Calculated with PBEsol in Quantum ESPRESSO 7.5, the phonon-limited hole mobility at 300 K, volume per atom and entropy at 298 K of 11 crystals with the zinc-blende structure are set out below. The mobility also draws on other calculations: HSE06 bands from VASP, and GGA electron–phonon couplings from Quantum ESPRESSO.

| crystal | hole mobility at 300 K (cm²/(V s)) | volume per atom (Å³) | entropy at 298 K (J/(K·mol of atoms)) |
|---|---|---|---|
| CdSe | 49.8 | 28.230 | 43 |
| SiC | 168.7 | 10.332 | 9 |
| CdTe | 101.8 | 34.377 | 47 |
| BN | 343.5 | 5.867 | 3 |
| AlN | 26.3 | 10.477 | 10 |
| BSb | 1857.5 | 17.830 | 21 |
| GaP | 239.3 | 20.069 | 26 |
| SiGe | 1290.8 | 21.221 | 26 |
| AlP | 97.9 | 20.430 | 21 |
| BP | 1015.5 | 11.547 | 10 |
| GaSb | 922.6 | 28.454 | 39 |

There is a general tendency for a higher entropy at 298 K to be accompanied by a larger volume per atom. CdSe is an exception: its entropy at 298 K is higher than that of GaSb (43 J/(K·mol of atoms) against 39 J/(K·mol of atoms)), yet its volume per atom is smaller (28.230 Å³ against 28.454 Å³). The entropy at 298 K grows with every step down the group, as the series BP 10 J/(K·mol of atoms), AlP 21 J/(K·mol of atoms), GaP 26 J/(K·mol of atoms) shows.